For each of 19 films with (311) faces, the surface energy and mean nearest-neighbour distance were calculated using PET-OMat-S as implemented in UPET, and the results are collected in the following table.

```
crystal     crystal structure    film  surface energy (J/m²)  mean nearest-neighbour distance (Å)
Mo(311)                   bcc   3.8 Å                    2.9                               2.3862
Ni3Si(311)         Cu3Au type   7.3 Å                    2.3                               2.3441
Ni(311)                   fcc   9.5 Å                    2.5                               2.4204
Ag(311)                   fcc  12.5 Å                    0.8                               2.8819
Fe3Pt(311)         Cu3Au type   6.6 Å                    2.2                               2.5229
CoSi2(311)           fluorite   6.4 Å                    1.9                               2.2973
MnNi3(311)         Cu3Au type   4.2 Å                    2.4                               2.3601
NiAs2(311)           fluorite   8.8 Å                    0.7                               2.4287
Co3Rh(311)         Cu3Au type   5.4 Å                    2.4                               2.4348
Ni3Ge(311)         Cu3Au type   5.3 Å                    2.0                               2.4013
Be2B(311)        antifluorite  11.0 Å                    2.7                               1.9204
V(311)                    bcc   4.1 Å                    2.6                               2.3188
Mg2Ge(311)       antifluorite   5.8 Å                    1.0                               2.5812
Co(311)                   fcc  13.8 Å                    2.6                               2.4389
Na2Te(311)       antifluorite   8.7 Å                    0.4                               2.9548
LiAl3(311)         Cu3Au type  12.1 Å                    0.9                               2.7743
Au(311)                   fcc  11.1 Å                    0.8                               2.8501
Mg2Si(311)       antifluorite   5.7 Å                    1.1                               2.5346
GaFe3(311)         Cu3Au type   6.5 Å                    2.1                               2.4593
```

The values of mean nearest-neighbour distance span the interval between 1.9204 Å, for Be2B(311), and 2.9548 Å, for Na2Te(311). Crystals with a larger mean nearest-neighbour distance generally have a lower surface energy, although the trend is not without exceptions.

The trend does not hold for Co(311) and CoSi2(311). The mean nearest-neighbour distance is larger for Co(311) (2.4389 Å) than for CoSi2(311) (2.2973 Å), but the surface energy of Co(311), 2.6 J/m², is higher than the 1.9 J/m² of CoSi2(311). A comparison of Mg2Si(311) with NiAs2(311) gives a further counter-example. Despite its larger mean nearest-neighbour distance (2.5346 Å, against 2.4287 Å for NiAs2(311)), Mg2Si(311) shows a surface energy of 1.1 J/m², which is higher than the value of 0.7 J/m² obtained for NiAs2(311). NiAs2(311) and Ni3Ge(311) have almost the same mean nearest-neighbour distance (2.4287 Å and 2.4013 Å) but clearly different values of surface energy (0.7 J/m² and 2.0 J/m²).